With PBEsol in Quantum ESPRESSO, the density, band gap and mean nearest-neighbour distance were calculated for 10 crystals of space group Pm that contain oxygen, and the table collects the results.

| crystal | density (g/cm³) | band gap (eV) | mean nearest-neighbour distance (Å) |
|---|---|---|---|
| ZrTiSi2O8 | 2.382 | 4.227 | 1.6935 |
| HfTi2GeO8 | 3.812 | 3.231 | 1.8421 |
| Hf2SiGeO8 | 7.697 | 2.586 | 1.9007 |
| LaYScBiO6 | 6.351 | 1.992 | 2.1336 |
| ZnHgSe2O8 | 5.862 | 1.379 | 1.7402 |
| TiWO5 | 6.234 | 1.286 | 1.8571 |
| ZrHfTiNbO8 | 6.836 | 0.000 | 2.0229 |
| LaScTiBiO6 | 6.356 | 0.000 | 1.9951 |
| NbIr2WO8 | 9.879 | 0.000 | 1.9612 |
| ZrHfNbGeO8 | 6.933 | 0.000 | 1.9813 |

Where the band gap is larger, the density is mostly lower. An exception is Hf2SiGeO8: its band gap is larger than that of TiWO5 (2.586 eV against 1.286 eV), yet its density is higher (7.697 g/cm³ against 6.234 g/cm³). For the 3 crystals that contain niobium, the band gap averages 0.000 eV. The remaining crystals average 2.100 eV.